A look at volume per atom and formation energy in crystals that contain potassium

Here are 13 crystals that contain potassium, with their volume per atom and formation energy as calculated with PET-MAD-S 1.6 using UPET 0.3.1. Mean atomic mass comes straight from the formula rather than from the calculations.

| crystal | structure | volume per atom (Å³) | mean atomic mass (u) | formation energy (eV/atom) |
|---|---|---|---|---|
| RbK2Au3Sb2 | R3m | 31.677 | 124.8 | -0.5345 |
| K2Au2GeSe4 | Fddd | 28.518 | 95.6 | -0.7421 |
| K2SnBr6 | P4/mnc | 32.984 | 75.1 | -1.4899 |
| K2Na2Pb2P3N | Fmm2 | 28.613 | 64.6 | -0.0272 |
| K3NaAl2In2 | P-4m2 | 27.894 | 53.0 | 0.0198 |
| RbK2SbCl6 | Fm-3m | 36.692 | 49.8 | -1.6651 |
| KNa3Al2In2 | P-4m2 | 24.308 | 49.0 | -0.0356 |
| K4SbP2 | Cmcm | 32.991 | 48.6 | -0.5027 |
| K2SnCl6 | Fm-3m | 27.793 | 45.5 | -1.7271 |
| K2S3 | Cmc2_1 | 27.240 | 34.9 | -1.0043 |
| KAlAgF5 | Pmmm | 14.967 | 33.6 | -3.0123 |
| Rb2KScH6 | Fm-3m | 18.480 | 26.1 | -0.3635 |
| KNa2ScF6 | Fm-3m | 17.385 | 24.4 | -3.3357 |

Where the mean atomic mass is higher, the volume per atom is mostly larger too. The tendency has exceptions, among them K2Au2GeSe4 and RbK2SbCl6. Although the mean atomic mass of K2Au2GeSe4 is higher, at 95.6 u against 49.8 u, its volume per atom is smaller: 28.518 Å³ against 36.692 Å³. The 3 crystals that contain antimony have a mean volume per atom of 33.787 Å³, the others one of 24.818 Å³. Take RbK2SbCl6 and KNa3Al2In2. Their mean atomic masses almost coincide at 49.8 u and 49.0 u, but their volumes per atom, 36.692 Å³ and 24.308 Å³, are clearly apart. RbK2SbCl6 tops the list for volume per atom with 36.692 Å³, while KAlAgF5 comes last with 14.967 Å³.